### Table of minimum optical phonon frequency, density, maximum zone-centre phonon frequency without LO shift and volume per atom for crystals of space group P-4m2 that contain oxygen

For 8 crystals of space group P-4m2 that contain oxygen, the minimum optical phonon frequency, density, maximum zone-centre phonon frequency without LO shift and volume per atom were calculated with PET-OMat-S using UPET 0.3.1, and the results are collected below.

| crystal | min. optical phonon at Γ (cm⁻¹) | density (g/cm³) | max. phonon at Γ, no LO shift (cm⁻¹) | volume per atom (Å³) |
|---|---|---|---|---|
| Hf2TiMoO8 | -174 | 8.115 | 665 | 10.7 |
| SiGePb2O8 | -172 | 3.395 | 983 | 26.2 |
| ZrTiO4 | -141 | 5.171 | 652 | 10.9 |
| W2SiGeO8 | -121 | 3.112 | 1046 | 26.5 |
| Hf2TiNbO8 | -88 | 7.946 | 669 | 10.9 |
| Zr2Hf4SiGeO16 | -87 | 6.964 | 941 | 12.4 |
| Hf2SiGeO8 | -32 | 3.312 | 1064 | 24.5 |
| Ti3VO8 | 65 | 3.824 | 613 | 11.7 |

In most cases, the higher the maximum zone-centre phonon frequency without LO shift, the larger the volume per atom. Hf2TiMoO8 runs against this trend: its maximum zone-centre phonon frequency without LO shift is higher than that of Ti3VO8 (665 cm⁻¹ against 613 cm⁻¹), yet its volume per atom is smaller (10.7 Å³ against 11.7 Å³). Of all entries, Hf2SiGeO8 has the highest maximum zone-centre phonon frequency without LO shift, at 1064 cm⁻¹, and Ti3VO8 the lowest maximum zone-centre phonon frequency without LO shift, at 613 cm⁻¹.

Imaginary frequencies appear in the table with a negative sign. A structure with such a mode is not stable in the form computed.